Table of Debye temperature and band gap for crystals of space group Cmm2

This table contains calculated Debye temperature and band gap for 13 crystals of space group Cmm2. Method: r2SCAN. Program: unnamed code.

| crystal | elastic Debye temperature (K) | band gap (eV) |
|---|---|---|
| Mg2Sb3AsO12 | 658.84 | 1.9 |
| BeCd3Se2S2 | 246.89 | 1.8 |
| Al2In2AsP3 | 367.60 | 1.6 |
| Mg3Zn2Hg3Se8 | 201.24 | 1.0 |
| Ga2In2AsP3 | 342.09 | 1.0 |
| ZnCd3Te2Se2 | 186.04 | 1.0 |
| Zn2Cd3Hg3Se8 | 182.12 | 0.5 |
| Mg2Bi3SbO12 | 465.02 | 0.3 |
| SiGePb2O8 | 490.34 | 0.3 |
| TaNbMo2 | 343.60 | 0.0 |
| TiTaW2 | 270.83 | 0.0 |
| TaWMo2 | 377.52 | 0.0 |
| FeCu3Se2S2 | 251.46 | 0.0 |

Zn2Cd3Hg3Se8 has the lowest Debye temperature in the table, at 182.12 K. The highest Debye temperature, 658.84 K, is found for Mg2Sb3AsO12. A relation between band gap and Debye temperature cannot be made out from these values.